### Calculated volume per atom and band gap of crystals of space group Pm that contain chlorine

The volume per atom and band gap shown here for 9 crystals of space group Pm that contain chlorine come from PBEsol calculations run in the unnamed plane-wave code. Unlike the other columns, the mean atomic mass is simply worked out from each formula.

```
crystal       mean atomic mass (u)  volume per atom (Å³)  band gap (eV)
Ag5PS4ICl                    71.74                  21.7            1.1
Cs2Ag4IBrCl4                 87.16                  31.0            2.1
CsKAg4IBrCl4                 79.34                  30.2            2.1
Cs4Sn4BrCl11                 73.82                  31.4            2.9
La2BrCl5                     66.87                  26.5            3.6
BaSrIClF2                    70.88                  24.4            4.3
Ca4Cl5F3                     32.88                  19.2            4.8
Ba4Cl3F5                     62.56                  23.0            5.6
Ba4ClF7                      59.81                  20.2            6.0
```

Cs4Sn4BrCl11 comes out on top for volume per atom with 31.4 Å³, while Ca4Cl5F3 sits at the bottom with 19.2 Å³. In most cases, the crystals with a higher mean atomic mass also show a larger volume per atom. Not every pair fits. The mean atomic mass of Ag5PS4ICl is higher than that of La2BrCl5 (71.74 u against 66.87 u), and still the volume per atom of Ag5PS4ICl is smaller (21.7 Å³ against 26.5 Å³). The mean volume per atom is 30.9 Å³ across the 3 crystals that contain caesium, compared with 22.5 Å³ across the others.